The table lists the density and minimum direct gap of 14 crystals that contain titanium. All values were calculated with PW91 in GPAW.

```
crystal            structure  density (g/cm³)  minimum direct gap (eV)
TiPbSO2                 P4mm              6.2                     1.48
TiSiO4                   I-4              1.8                     4.24
SrTiAl2O6                R32              4.6                     1.94
SrCaZrTiO6             F-43m              4.6                     2.45
TiO2                P4_2/nmc              4.4                     2.54
BaTiO3                  P4mm              5.8                     2.35
TiTl2As2S6               P-3              4.8                     1.03
TiO2                fluorite              4.7                     1.81
TiGeO4                  Cmmm              5.0                     1.20
TiPtSi          half-Heusler              8.8                     1.72
BaTiO3      cubic perovskite              5.9                     1.89
TiSiO4                 F-43m              1.8                     4.24
HfTiGe2O6               Amm2              5.7                     2.58
TiO2                  P3_121              2.2                     3.43
```

There is a tendency for the density to decrease as the minimum direct gap increases. For BaTiO3 (cubic perovskite) and TiTl2As2S6 the order is not as expected. BaTiO3 (cubic perovskite) has a larger minimum direct gap (1.89 eV against 1.03 eV) and a higher density (5.9 g/cm³ against 4.8 g/cm³). Some of these crystals exist only on paper. The calculations do not show whether all of them can be made.